### Computed maximum atomic spin moment and defect formation energy of selected point defects in crystals that contain indium

We report calculated maximum atomic spin moment and defect formation energy for 6 point defects in crystals that contain indium. Calculations used PBE in VASP.

<table>
<tr><th>crystal</th><th>crystal structure</th><th>defect</th><th>max. spin moment of an atom (μB)</th><th>defect formation energy (eV)</th></tr>
<tr><td>In2PN</td><td>P-4m2</td><td>P vacancy, cell of 31 atoms</td><td>0.040</td><td>0.85</td></tr>
<tr><td>GaIn3N4</td><td>Pm</td><td>Ga vacancy, cell of 31 atoms</td><td>0.437</td><td>6.72</td></tr>
<tr><td>GaInN2</td><td>R3m</td><td>In vacancy, cell of 27 atoms</td><td>0.491</td><td>5.59</td></tr>
<tr><td>YSc2Al2InN6</td><td>P1</td><td>Sc vacancy (site 2 of 2), cell of 35 atoms</td><td>0.483</td><td>9.00</td></tr>
<tr><td>InCuO2</td><td>R-3m</td><td>In vacancy, cell of 27 atoms</td><td>0.261</td><td>5.21</td></tr>
<tr><td>Ga5In2As7</td><td>Cm</td><td>As-on-Ga antisite (site 3 of 5), cell of 28 atoms</td><td>0.009</td><td>1.72</td></tr>
</table>

The Sc vacancy in YSc2Al2InN6 has the highest defect formation energy in the table (9.00 eV), and the P vacancy in In2PN has the lowest defect formation energy (0.85 eV). In most cases the defect formation energy is higher where the maximum atomic spin moment is larger. For the P vacancy in In2PN and the As-on-Ga antisite in Ga5In2As7 the trend does not hold: the P vacancy in In2PN has the larger maximum atomic spin moment (0.040 μB, 0.009 μB for the As-on-Ga antisite in Ga5In2As7), and its defect formation energy of 0.85 eV is lower than the 1.72 eV of the As-on-Ga antisite in Ga5In2As7. Maximum atomic spin moment is almost the same for the In vacancy in GaInN2 and the Sc vacancy in YSc2Al2InN6 (0.491 μB, 0.483 μB), whereas their defect formation energy values are 5.59 eV and 9.00 eV. All defects are neutral, and their energies refer to exchange of atoms with the pure elements.